Results for films that contain platinum: work function and density of states near the Fermi level

This table collects the work function and density of states near the Fermi level of 12 films that contain platinum. The values come from LDA calculations carried out in SIESTA 5.4.2. Relaxation of the structures was done separately, with PBEsol, before the present calculations.

```
crystal          crystal structure    film  work function (eV)  DOS within 0.2 eV of the Fermi level (states/eV per atom)
Pt2Si(10-10)                 P-62m  22.5 Å                5.24                                                      0.229
NiPtSi(110)           half-Heusler   7.7 Å                5.15                                                      0.527
Fe2PdPt(110)                  Pmmm   6.5 Å                5.14                                                      0.876
PdPtTe2(11-20)                 R3m   8.0 Å                5.09                                                      0.701
AgAuPt2(010)                  C2/m   7.0 Å                5.06                                                      0.754
MnCoNiPt(110)                 Pmm2   8.5 Å                5.03                                                      1.288
Pt2SiGe(010)                P2_1/m   5.5 Å                4.90                                                      0.473
Cu4Ag3Pt(11-20)                R3m   6.8 Å                4.63                                                      0.316
HfPtGe2(010)                Pmn2_1  11.5 Å                3.83                                                      0.532
Zr4ZnPt(100)                  C2/m  21.7 Å                3.43                                                      1.038
HfPtSi2(010)                Pmc2_1  20.4 Å                3.16                                                      0.536
BaZnGaPt(11-20)                R3m   4.4 Å                2.32                                                      0.686
```

Of all entries, Pt2Si(10-10) has the largest work function, at 5.24 eV. BaZnGaPt(11-20) has the smallest, at 2.32 eV. Sorting by work function gives no consistent order in density of states near the Fermi level.